The table below holds calculated values of change in volume per atom and substitution energy for 10 point defects in crystals that contain cadmium. All of them come from PBEsol runs in VASP 6.6.1.

```
crystal       crystal structure                      defect  change in volume (%)  substitution energy (eV)
MgZnCdO3                   P3m1   P-doped, cell of 24 atoms                  5.26                       4.7
AlInCdO4                    R3m  Ge-doped, cell of 28 atoms                  1.55                       3.7
Mg2ZnCdS4                   R3m  Sb-doped, cell of 32 atoms                  2.50                       3.0
Zn2CdS3                    P3m1  Sb-doped, cell of 24 atoms                  1.47                       2.7
Cd3Hg2Te3Se2                R3m  Bi-doped, cell of 30 atoms                  0.26                       1.8
ZnCdSnO4                   Imma  In-doped, cell of 28 atoms                 -0.02                       1.6
CdSnS3                      R32  Bi-doped, cell of 30 atoms                  1.53                       1.0
ZnCdSe2                    P3m1  Te-doped, cell of 32 atoms                  1.38                       0.7
CdSnSb2                     R3m  Bi-doped, cell of 28 atoms                  0.86                       0.5
CdO                   rock salt  Al-doped, cell of 32 atoms                 -1.60                      -3.8
```

P-doped MgZnCdO3 has the largest change in volume per atom in the table, 5.26 %, and Al-doped CdO the smallest, -1.60 %. The table shows a tendency for the substitution energy to increase with the change in volume per atom.

Bi-doped CdSnS3 and Bi-doped Cd3Hg2Te3Se2 go against this tendency: Bi-doped CdSnS3 has the larger change in volume per atom (1.53 % against 0.26 %), yet its substitution energy is lower (1.0 eV against 1.8 eV). We split the table: the 5 crystals that contain zinc average 2.12 % in change in volume per atom, the others 0.52 %.

The defects are neutral, and their energies refer to atoms exchanged with the pure elements.